Mean nearest-neighbour distance and maximum zone-centre phonon frequency without LO shift for a set of crystals of two elements

The table below lists the mean nearest-neighbour distance and maximum zone-centre phonon frequency without LO shift of 18 crystals of two elements, as calculated with EAM in LAMMPS.

| crystal | mean nearest-neighbour distance (Å) | max. phonon at Γ, no LO shift (cm⁻¹) |
|---|---|---|
| FeNi4 (C2/m) | 2.4431 | 404.21 |
| MgZr (CsCl type) | 3.0382 | 314.11 |
| Al7Ag (Fm-3m) | 2.8662 | 300.37 |
| Al3Ag (P4/mmm) | 2.8532 | 280.32 |
| TaW3 (Pm-3n) | 2.6312 | 280.10 |
| Co3Ag (Pmmn) | 2.5514 | 274.78 |
| MgAg3 (Cu3Au type) | 2.9510 | 274.53 |
| CoPd (WC type) | 2.6412 | 261.62 |
| CoPt (Imm2) | 2.5817 | 251.11 |
| Co3Pd2 (C2/m) | 2.5770 | 244.17 |
| W2Mo (P-3m1) | 2.7390 | 243.86 |
| NiPd (I4_1/amd) | 2.6377 | 243.12 |
| CuPd3 (Pmmm) | 2.6841 | 224.54 |
| TiAg3 (P4/mmm) | 2.8861 | 223.53 |
| CoAg3 (Pmmm) | 2.7494 | 204.87 |
| AlAg (CsCl type) | 2.8541 | 199.97 |
| Ag7Au (Pmm2) | 2.8599 | 167.04 |
| Ag2Au (CdI2 type) | 2.8696 | 149.33 |

The highest maximum zone-centre phonon frequency without LO shift in the table is found for FeNi4, at 404.21 cm⁻¹, and the lowest maximum zone-centre phonon frequency without LO shift for Ag2Au, at 149.33 cm⁻¹. If the crystals are sorted by mean nearest-neighbour distance, the values of maximum zone-centre phonon frequency without LO shift show no recognisable trend. The crystals Al7Ag and Ag7Au have nearly the same mean nearest-neighbour distance (2.8662 Å and 2.8599 Å), yet their values of maximum zone-centre phonon frequency without LO shift differ clearly: 300.37 cm⁻¹ against 167.04 cm⁻¹.